Volume per atom and density of crystals of space group I-4

Listed here are 14 crystals of space group I-4 together with their volume per atom and density, which were obtained from PET-OMat-S calculations in UPET. Unlike the other columns, the mean atomic mass comes from the formula alone, not from the calculations.

<table>
<tr><th>crystal</th><th>volume per atom (Å³)</th><th>mean atomic mass (u)</th><th>density (g/cm³)</th></tr>
<tr><td>ZnGa2Te4</td><td>31.72</td><td>102.2</td><td>5.35</td></tr>
<tr><td>Mg2GeSe4</td><td>26.97</td><td>62.4</td><td>3.85</td></tr>
<tr><td>LiIn2CuSe4</td><td>26.07</td><td>77.0</td><td>4.90</td></tr>
<tr><td>Ga4InAs5</td><td>24.91</td><td>76.8</td><td>5.12</td></tr>
<tr><td>CdGe2SnP4</td><td>24.21</td><td>62.5</td><td>4.29</td></tr>
<tr><td>ZnInCdCuS4</td><td>22.32</td><td>60.5</td><td>4.50</td></tr>
<tr><td>Cu2HgSnS4</td><td>21.88</td><td>71.8</td><td>5.45</td></tr>
<tr><td>ZnGa2S4</td><td>21.64</td><td>47.6</td><td>3.65</td></tr>
<tr><td>CdCu2SiS4</td><td>19.61</td><td>49.5</td><td>4.19</td></tr>
<tr><td>CuSO4</td><td>13.83</td><td>26.6</td><td>3.19</td></tr>
<tr><td>Fe3P</td><td>11.14</td><td>49.6</td><td>7.40</td></tr>
<tr><td>Zr2HfSiO8</td><td>10.88</td><td>43.1</td><td>6.58</td></tr>
<tr><td>HfSiSn2O8</td><td>10.86</td><td>47.7</td><td>7.29</td></tr>
<tr><td>ZrHfV4H8</td><td>8.29</td><td>34.4</td><td>6.89</td></tr>
</table>

Of all entries, ZrHfV4H8 has the smallest volume per atom at 8.29 Å³, whereas ZnGa2Te4 reaches 31.72 Å³, the largest volume per atom listed. There is a general tendency for the volume per atom to be larger where the mean atomic mass is higher.

This does not hold for Fe3P compared with ZnGa2S4. With a higher mean atomic mass, 49.6 u versus 47.6 u, Fe3P nonetheless has a smaller volume per atom, 11.14 Å³ versus 21.64 Å³. Another exception concerns HfSiSn2O8 and CuSO4: HfSiSn2O8 has the higher mean atomic mass of the two (47.7 u versus 26.6 u), yet its volume per atom (10.86 Å³) is smaller than that of CuSO4 (13.83 Å³). On average, crystals that contain hafnium (3 of them) show a volume per atom of 10.01 Å³, and the others one of 22.21 Å³.